# Table of volume per atom and effective electron mass for crystals that contain strontium

The table below lists the volume per atom and effective electron mass of 11 crystals that contain strontium, calculated with PBE in Quantum ESPRESSO 7.5. The mean atomic mass follows from the formula alone and is not computed.

| crystal | structure | volume per atom (Å³) | mean atomic mass (u) | electron mass (mₑ) |
|---|---|---|---|---|
| SrBrF | P4/nmm | 22.675 | 62.2 | 0.33 |
| SrHBr | P4/nmm | 22.223 | 56.2 | 0.56 |
| BaSrF4 | Fd-3m | 18.640 | 50.2 | 0.50 |
| SrZrO3 | cubic perovskite | 14.494 | 45.4 | 0.51 |
| SrMgZnN2 | P2/c | 14.186 | 41.1 | 0.15 |
| Sr2ZrSnO6 | P4/mbm | 13.946 | 48.1 | 0.38 |
| BaSrZrTiO6 | Pm | 13.772 | 46.0 | 0.71 |
| SrCaSn2O6 | P4/mmm | 13.640 | 46.1 | 0.19 |
| SrTiO3 | P4mm | 12.240 | 36.7 | 0.61 |
| SrAl2SnO6 | R32 | 10.788 | 35.6 | 0.25 |
| SrHfAl2O6 | R32 | 10.515 | 41.6 | 0.62 |

- Reading down the volume per atom column, the largest value is that of SrBrF, 22.675 Å³, and the smallest value is that of SrHfAl2O6, 10.515 Å³.
- Crystals with a higher mean atomic mass tend to have a larger volume per atom as well.
- An exception: SrCaSn2O6 has a higher mean atomic mass than SrMgZnN2 (46.1 u and 41.1 u), but the volume per atom of SrCaSn2O6, 13.640 Å³, is smaller than that of SrMgZnN2, 14.186 Å³.
- Split the table into the 7 crystals that contain oxygen and the rest. The mean volume per atom is 12.771 Å³ for the first group and 19.431 Å³ for the second.